# Calculated density of states near the Fermi level, maximum atomic spin moment and Fermi velocity of crystals that contain platinum

This table gives the density of states near the Fermi level, maximum atomic spin moment and Fermi velocity of 14 crystals that contain platinum. The values come from r2SCAN calculations run in VASP.

```
crystal   structure  DOS within 0.2 eV of the Fermi level (states/eV per atom)  max. spin moment of an atom (μB)  mean Fermi velocity (×10⁵ m/s)
NiPt        WC type                                                       1.14                              0.91                            3.04
CoPdPtRu       Pmmm                                                       0.69                              2.23                            4.23
NiPt2Rh        P3m1                                                       1.11                              1.13                            3.58
MnPt2Sn     Heusler                                                       0.40                              4.13                            8.41
GaFe2Pt       F-43m                                                       0.50                              2.99                            4.75
MnPt         P4/mmm                                                       0.23                              4.09                            9.90
CoNiPt         I4mm                                                       0.80                              2.07                            4.12
Mn2CoPt      P4/mmm                                                       0.45                              3.65                            3.92
FePd2Pt     Heusler                                                       0.68                              3.50                            3.37
NiPt2Ru     Heusler                                                       1.05                              1.83                            3.16
CoNiPt2        P3m1                                                       0.98                              2.12                            3.65
Fe2PtPb       F-43m                                                       0.48                              3.13                            5.24
CrNiPdPt       P2/m                                                       1.12                              3.46                            3.35
NiPt           R-3m                                                       0.63                              0.97                            5.43
```

Among these crystals, the maximum atomic spin moment is largest for MnPt2Sn (4.13 μB). It is smallest for NiPt (WC type) (0.91 μB). In most cases, the crystal with the higher density of states near the Fermi level has the smaller maximum atomic spin moment. Some pairs break this pattern. CrNiPdPt and NiPt (R-3m) go against this tendency. CrNiPdPt has the higher density of states near the Fermi level of the two (1.12 states/eV per atom against 0.63 states/eV per atom). Yet its maximum atomic spin moment is larger (3.46 μB against 0.97 μB).